**Results for crystals of two elements: band gaps**

This section turns to 16 crystals of two elements, whose band gaps were computed with HSE06 as implemented in VASP and are listed in the table that follows. Structural relaxation had been performed earlier with rVV10, and the resulting crystal structures were used as they were. The mean atomic mass requires no calculation, since it is fixed by the chemical formula alone.

| crystal | band gap (eV) | mean atomic mass (u) |
|---|---|---|
| TeC (P2_13) | 0.00 | 69.8 |
| BAs (Fmm2) | 0.46 | 42.9 |
| PbSe (I4/mmm) | 0.96 | 143.1 |
| MoS3 (Cmcm) | 0.00 | 48.0 |
| GeSe (R3m) | 0.91 | 75.8 |
| MoSe2 (CdI2 type) | 0.00 | 84.6 |
| BP (P6_3/mmc) | 0.44 | 20.9 |
| PbO (P4/nmm) | 2.00 | 111.6 |
| AlN (Fmm2) | 2.41 | 20.5 |
| BN (P-6m2) | 5.70 | 12.4 |
| SnSe2 (CdI2 type) | 0.83 | 92.2 |
| FeTe (P4/nmm) | 0.00 | 91.7 |
| SnTe2 (CdI2 type) | 0.00 | 124.6 |
| MoSe2 (Pa-3) | 0.00 | 84.6 |
| GeS (R3m) | 0.95 | 52.3 |
| SnS (Pnma) | 1.51 | 75.4 |

In this table, the mean atomic mass and the band gap do not appear to be related in any clear way. The mean band gap is 2.20 eV among the 3 crystals that contain boron and 0.74 eV among those that do not.